This table summarises the gap between filled and empty levels, outward shift of the neighbours and maximum atomic spin moment of 8 point defects in crystals that contain chlorine. Each value comes from a PBE+D3(BJ) calculation run in GPAW 26.7.0.

| crystal | crystal structure | defect | gap between filled and empty levels (eV) | mean outward shift of neighbours (Å) | max. spin moment of an atom (μB) |
|---|---|---|---|---|---|
| NbS2Cl2 | C2/m | Cl vacancy, cell of 29 atoms | 0.482 | 0.12 | 0.493 |
| MgZnCl4 | P2/m | Cl vacancy (next to 1 Mg and 2 Zn), cell of 23 atoms | 0.424 | −0.10 | 0.280 |
| MnCl2 | P4_2/nmc | Mn vacancy, cell of 23 atoms | 0.357 | 0.19 | 4.189 |
| BiSCl | Pnma | Bi vacancy, cell of 23 atoms | 0.196 | −0.51 | 0.133 |
| NbSbI4Cl4 | Imm2 | I vacancy (1-fold site), cell of 29 atoms | 0.159 | 0.30 | 0.345 |
| Al2Se2BrCl | Pmm2 | Al vacancy (next to 2 Cl and 4 Se), −1.2% biaxial strain in the (001) plane, cell of 23 atoms | 0.075 | −0.02 | 0.181 |
| TiAsCl | P3m1 | As vacancy, +1% biaxial strain in the (0001) plane, cell of 26 atoms | 0.065 | 0.38 | 0.469 |
| HfTiCl8 | P2 | Cl vacancy (site 3 of 4), cell of 29 atoms | 0.054 | 0.42 | 0.693 |

Of the crystals listed, the Cl vacancy in HfTiCl8 has the largest outward shift of the neighbours (0.42 Å) and the Bi vacancy in BiSCl the smallest (−0.51 Å). Crystals with a larger maximum atomic spin moment generally have a larger outward shift of the neighbours as well, although the trend is not without exceptions.

For the Cl vacancy in NbS2Cl2 and the I vacancy in NbSbI4Cl4 the pattern is reversed: the Cl vacancy in NbS2Cl2 has the larger maximum atomic spin moment (0.493 μB vs 0.345 μB) but the smaller outward shift of the neighbours (0.12 Å vs 0.30 Å). A second departure from the trend is found for the Mn vacancy in MnCl2 and the As vacancy in TiAsCl. Although the maximum atomic spin moment of the Mn vacancy in MnCl2 is larger (4.189 μB compared with 0.469 μB), its outward shift of the neighbours is smaller, at 0.19 Å against 0.38 Å for the As vacancy in TiAsCl.